Below are calculated values of the transverse speed of sound and elastic constant C11 for 13 crystals of space group I-4, obtained with PET-OMAD-S in UPET.

```
crystal	transverse speed of sound (km/s)	C11 (GPa)
ZnIn2S4	2.07	47.0
Tl2CdTe4	1.40	35.6
In2HgTe4	1.46	32.0
ZrZnCu2Se4	1.64	79.4
HfSnSe4	1.14	19.6
BaSrWMoO8	2.20	103.6
Ga2HgTe4	1.63	41.4
Al2HgTe4	1.74	42.0
Ga2CdS4	2.35	59.4
SiGeO4	3.05	68.7
ZnHgSiSe4	1.84	64.6
Si9Ge	4.31	142.8
ZnGaInTe4	1.82	54.4
```

Of all the crystals listed, Si9Ge has the highest transverse speed of sound (4.31 km/s) and HfSnSe4 the lowest (1.14 km/s). There is a general tendency for the elastic constant C11 to be higher where the transverse speed of sound is higher. ZnIn2S4 and ZrZnCu2Se4 go against this tendency: with a transverse speed of sound of 2.07 km/s, ZnIn2S4 exceeds ZrZnCu2Se4 (1.64 km/s) in this respect, yet its elastic constant C11, 47.0 GPa, is lower than that of ZrZnCu2Se4, 79.4 GPa. Each step down the group decreases the transverse speed of sound, as the series Al2HgTe4 1.74 km/s, Ga2HgTe4 1.63 km/s, In2HgTe4 1.46 km/s shows.